The following 19 oxygen interstitials were calculated with SevenNet-0 in SevenNet 0.13.0. The table gives their maximum shift of a host atom and defect formation energy.

```
crystal,crystal structure,defect,max. shift of a host atom (Å),defect formation energy (eV)
Hf2TiC3,P-3m1,"O interstitial, cell of 25 atoms",0.3,0.002
ReB2,P6_3/mmc,"O interstitial, cell of 55 atoms",0.6,3.386
Zr2Ti2Si3Ge,Pm,"O interstitial, cell of 33 atoms",0.3,-2.028
TaNbCN,R3m,"O interstitial, cell of 29 atoms",0.4,0.160
Te,Pm-3m,"O interstitial, cell of 33 atoms",0.4,-0.555
TiGa,P4/mmm,"O interstitial, cell of 33 atoms",0.3,-3.024
TaNbN2,P-6m2,"O interstitial, cell of 37 atoms",0.2,0.346
ZnS,zinc blende,"O interstitial, cell of 33 atoms",0.5,0.131
Si11C,Cm,"O interstitial, cell of 37 atoms",0.4,-2.963
SiC,P6_3mc,"O interstitial, +4.5% biaxial strain in the (0001) plane, cell of 33 atoms",0.5,-0.137
SrGa2,P6/mmm,"O interstitial, cell of 25 atoms",0.4,-3.366
Si5Sn,P2/m,"O interstitial, cell of 25 atoms",0.6,-2.711
ZrTiC2,R-3m,"O interstitial, cell of 29 atoms",0.4,-0.116
ZrC,rock salt,"O interstitial, cell of 33 atoms",0.3,0.072
RuAs2,Pnnm,"O interstitial, cell of 25 atoms",0.2,0.524
Zn4SiGeO8,I-4,"O interstitial, cell of 43 atoms",0.7,1.981
Al3InN4,Pm-3m,"O interstitial, cell of 33 atoms",0.7,-0.783
Ti6NO2,P-31m,"O interstitial, cell of 28 atoms",0.1,-4.696
Y4Te4SeS,Imm2,"O interstitial, cell of 31 atoms",2.0,-4.092
```

At 3.386 eV, the defect formation energy of the O interstitial in ReB2 is the highest in the set. The defect formation energy of the O interstitial in Ti6NO2, -4.696 eV, is the lowest. The maximum shift of a host atom and the defect formation energy show no clear relation in this table.